Crystals that contain sodium and their formation energy and effective electron mass

Let's start with the table. It has 13 crystals that contain sodium, and the formation energy and effective electron mass for each come from calculations with r2SCAN in GPAW.

| crystal | structure | formation energy (eV/atom) | electron mass (mₑ) |
|---|---|---|---|
| Na2SnAs2 | Ibam | −0.4256 | 0.54 |
| NaGeI3 | R3m | −0.8220 | 0.28 |
| Na3VSe4 | I-43m | −1.0898 | 0.85 |
| Cs5NaSe3 | P-62m | −1.1554 | 0.35 |
| NaLiBi2Te4 | I-4m2 | −0.5783 | 0.07 |
| Na3LiZn2S4 | Imm2 | −1.1156 | 0.26 |
| NaPCO | R3m | −0.5800 | 1.46 |
| Na3BSeS2 | C2/c | −1.0833 | 1.31 |
| NaCuO | I4/mmm | −1.0769 | 0.64 |
| Na3SbS4 | I-43m | −0.9629 | 0.86 |
| NaBr | rock salt | −1.9064 | 0.33 |
| Na3AgGe2S6 | P1 | −0.8148 | 0.38 |
| CsNaGe2Br6 | Pm | −1.2377 | 0.58 |

Among these crystals, Na2SnAs2 has the highest formation energy, −0.4256 eV/atom, while NaBr has the lowest, −1.9064 eV/atom. For formation energy and effective electron mass, there's no clear pattern across the table. If you look at NaLiBi2Te4 and NaPCO, the formation energy is close, −0.5783 eV/atom versus −0.5800 eV/atom, but the effective electron mass is 0.07 mₑ versus 1.46 mₑ, which is a clear difference.